### Films with (11-20) faces that contain arsenic and their calculated surface energy and band gap

For 7 films with (11-20) faces that contain arsenic, the surface energy and band gap were calculated with PBEsol, using VASP. The results are given in the table below.

| crystal | crystal structure | film | surface energy (J/m²) | band gap (eV) |
|---|---|---|---|---|
| TaAs(11-20) | WC type | 8.4 Å | 2.24 | 0.0 |
| GaCuPtAs(11-20) | P3m1 | 3.8 Å | 0.96 | 0.0 |
| GaBAs2(11-20) | R3m | 5.5 Å | 0.73 | 0.0 |
| Al4GaSbAs4(11-20) | R3m | 8.2 Å | 0.70 | 0.8 |
| Ga3SbAsP(11-20) | P3m1 | 6.1 Å | 0.64 | 0.2 |
| GaInSbAs(11-20) | P3m1 | 10.7 Å | 0.47 | 0.8 |
| CaCdAsBr(11-20) | P-6m2 | 4.8 Å | 0.13 | 2.0 |

The table shows a tendency for the band gap to be smaller in crystals whose surface energy is higher. One exception concerns Al4GaSbAs4(11-20) and Ga3SbAsP(11-20). The surface energy is higher for Al4GaSbAs4(11-20) (0.70 J/m²) than for Ga3SbAsP(11-20) (0.64 J/m²), while the band gap of Al4GaSbAs4(11-20), at 0.8 eV, is larger than that of Ga3SbAsP(11-20), at 0.2 eV. The surface energy ranges from 0.13 J/m² for CaCdAsBr(11-20) to 2.24 J/m² for TaAs(11-20).